Computed effective electron mass and band gap of crystals that contain tin

For 9 crystals that contain tin, the effective electron mass and band gap were calculated with r2SCAN in VASP 6.6.1. The results are given below. Unlike the other columns, the mean atomic mass follows from the formula alone.

| crystal | electron mass (mₑ) | mean atomic mass (u) | band gap (eV) |
|---|---|---|---|
| Cs4GeSnI7Cl5 (P1) | 0.48 | 99.4 | 0.84 |
| ZrSnSe2S2 (P-4) | 0.65 | 72.0 | 1.38 |
| HfSnS4 (Pc) | 0.61 | 70.9 | 0.70 |
| Ba2Sn3PbO9 (P4/mmm) | 0.24 | 65.5 | 1.78 |
| LaTaSn2O6 (Fm-3m) | 0.29 | 65.3 | 1.60 |
| SnO2 (Pbca) | 0.22 | 50.2 | 1.99 |
| Sr2MgSn2O7 (P-42_1m) | 0.42 | 45.7 | 2.89 |
| Ge3SnO8 (C2/m) | 0.24 | 38.7 | 2.04 |
| SnSiO4 (P4_122) | 0.57 | 35.1 | 3.37 |

The band gap ranges from 0.70 eV for HfSnS4 to 3.37 eV for SnSiO4. The mean atomic mass mostly decreases as the band gap increases, with some exceptions. Compare Cs4GeSnI7Cl5 and HfSnS4: the band gap is 0.84 eV for Cs4GeSnI7Cl5 and 0.70 eV for HfSnS4, so Cs4GeSnI7Cl5 has the larger band gap. Its mean atomic mass is nevertheless higher, at 99.4 u against 70.9 u. Of the crystals listed, 6 contain oxygen. Their mean band gap is 2.28 eV, while the others average 0.97 eV.